# Table of volume per atom, minimum direct gap and density for crystals that contain silver

The values of volume per atom, minimum direct gap and density shown here for 9 crystals that contain silver come from optB88-vdW calculations carried out in SIESTA. No calculation is needed for the mean atomic mass, which is fixed by the chemical formula.

\begin{tabular}{lrrrrr}
\hline
crystal & structure & mean atomic mass (u) & volume per atom (Å³) & minimum direct gap (eV) & density (g/cm³) \\
\hline
CuAgO & P4\_322 & 62.5 & 15.876 & 0.2 & 6.5 \\
Na5Ag3O4 & I4/mmm & 41.9 & 16.023 & 0.3 & 4.3 \\
CuAg3Cl4 & P-43m & 66.1 & 25.463 & 0.7 & 4.3 \\
AgGaS2 & I-42d & 60.4 & 22.565 & 0.9 & 4.4 \\
AgBiCl4 & C2/m & 76.4 & 26.563 & 1.3 & 4.8 \\
AlAgMo2O8 & P2/c & 37.9 & 11.648 & 1.8 & 5.4 \\
LiAg3Cl4 & P-43m & 59.0 & 25.703 & 2.1 & 3.8 \\
YAgF4 & R-3m & 45.5 & 14.990 & 2.4 & 5.0 \\
AgSbF4 & R-3m & 50.9 & 15.553 & 2.6 & 5.4 \\
\hline
\end{tabular}

On the whole, crystals with a higher mean atomic mass also have a larger volume per atom, though the trend is not strict. Comparing CuAgO and LiAg3Cl4 shows an exception. The mean atomic mass is higher for CuAgO (62.5 u) than for LiAg3Cl4 (59.0 u). The volume per atom, however, is smaller for CuAgO (15.876 Å³) than for LiAg3Cl4 (25.703 Å³). The volume per atom ranges from 11.648 Å³ for AlAgMo2O8 up to 26.563 Å³ for AgBiCl4. Taking only the 3 crystals that contain chlorine, the mean volume per atom is 25.910 Å³. For the others it is 16.109 Å³.